### Gap between filled and empty levels and maximum atomic spin moment for a set of point defects in crystals that contain nitrogen

In the table below, 6 point defects in crystals that contain nitrogen are listed together with their gap between filled and empty levels and maximum atomic spin moment, which were calculated with PBE+D3(BJ) using Quantum ESPRESSO 7.5. The geometries were taken from an earlier relaxation with r2SCAN.

| crystal | crystal structure | defect | gap between filled and empty levels (eV) | max. spin moment of an atom (μB) |
|---|---|---|---|---|
| Si3N4 | I-43d | N vacancy, cell of 27 atoms | 0.00 | 0.045 |
| NaNO2 | Imm2 | Na vacancy, cell of 31 atoms | 0.05 | 0.128 |
| SiGe5N8 | Pm | Ge vacancy (site 1 of 5), cell of 27 atoms | 0.08 | 0.609 |
| SiGe2Sn3N8 | Imm2 | N interstitial, cell of 29 atoms | 0.00 | 0.265 |
| Si2GeN4 | P1 | N vacancy (site 8 of 16), cell of 27 atoms | 0.55 | 0.068 |
| Al6P5N | P31m | N interstitial, cell of 37 atoms | 0.39 | 0.106 |

The values of the maximum atomic spin moment and of the gap between filled and empty levels show no evident relation to each other in this table.